Point defects in crystals that contain oxygen: defect formation energy and maximum gap near the Fermi level

Data: defect formation energy and maximum gap near the Fermi level of 7 point defects in crystals that contain oxygen, each value calculated in VASP 6.6.1 with r2SCAN+rVV10.

```
crystal,crystal structure,defect,defect formation energy (eV),max. gap near the Fermi level (eV)
MgO,rock salt,"O vacancy, cell of 31 atoms",7.67,3.81
Hf2SiSnO8,I-4m2,"Sn-on-Hf antisite (8-fold site), cell of 24 atoms",6.72,3.35
NiH2O2,P-3m1,"O vacancy, cell of 44 atoms",3.66,1.98
MoO3,P2_1/m,"Mo vacancy, cell of 31 atoms",3.16,1.64
CdH2O2,P-3m1,"H vacancy, cell of 29 atoms",2.95,1.87
CrClO,Pmmn,"O interstitial, cell of 25 atoms",0.56,1.53
GeSnO2,P4/nmm,"Sn-on-Ge antisite, cell of 32 atoms",-0.56,0.62
```

Highest value of maximum gap near the Fermi level: the O vacancy in MgO, 3.81 eV. Lowest value: the Sn-on-Ge antisite in GeSnO2, 0.62 eV. Crystals with a larger maximum gap near the Fermi level mostly have a higher defect formation energy as well. An exception: the H vacancy in CdH2O2, with a larger maximum gap near the Fermi level than the Mo vacancy in MoO3 (1.87 eV against 1.64 eV), has a defect formation energy of 2.95 eV, which is lower than the 3.16 eV of the Mo vacancy in MoO3. The energies listed are those of neutral defects, where atoms are exchanged with the pure elements.